### Formation energy, density and mean nearest-neighbour distance, computed for crystals of four elements

Below you'll find the formation energy, density and mean nearest-neighbour distance of 9 crystals of four elements. Everything was calculated in VASP at the r2SCAN level. The mean atomic mass follows directly from the chemical formula, so no calculation was needed for it.

```
crystal     structure  formation energy (eV/atom)  density (g/cm³)  mean atomic mass (u)  mean nearest-neighbour distance (Å)
ZnSi2SnO6        C2/c                       −2.38              4.2                 33.63                               1.7066
ScInCu2O4       P-3m1                       −1.98              5.5                 43.86                               1.9108
Mg3Zn3SeS5       P3m1                       −1.28              3.3                 42.36                               2.3879
AlGa2BN4           Pm                       −0.89              5.0                 29.16                               1.7471
CdSnPbS3           Pm                       −0.58              6.0                 89.08                               2.6796
AlGa3As2P2         Cm                       −0.52              4.3                 55.99                               2.3861
Ga6AsPN4         P3m1                       −0.33              5.6                 48.36                               2.0350
HgPb2Te2S        P3m1                       −0.29              6.4                150.38                               2.8578
LiAgPbN2        P-4m2                        0.55              7.7                 70.00                               2.2572
```

There's a general trend here: the higher the density, the higher the formation energy, more or less. It doesn't hold for ScInCu2O4 compared with AlGa3As2P2. Its density is higher (5.5 g/cm³ against 4.3 g/cm³), yet its formation energy, at −1.98 eV/atom, is lower than that of AlGa3As2P2, at −0.52 eV/atom. ScInCu2O4 and Ga6AsPN4 have nearly the same density, 5.5 g/cm³ and 5.6 g/cm³, but their formation energy differs clearly: −1.98 eV/atom against −0.33 eV/atom.

Not all of these crystals are known to be makeable. Some exist only on paper, and calculations like these don't settle the question.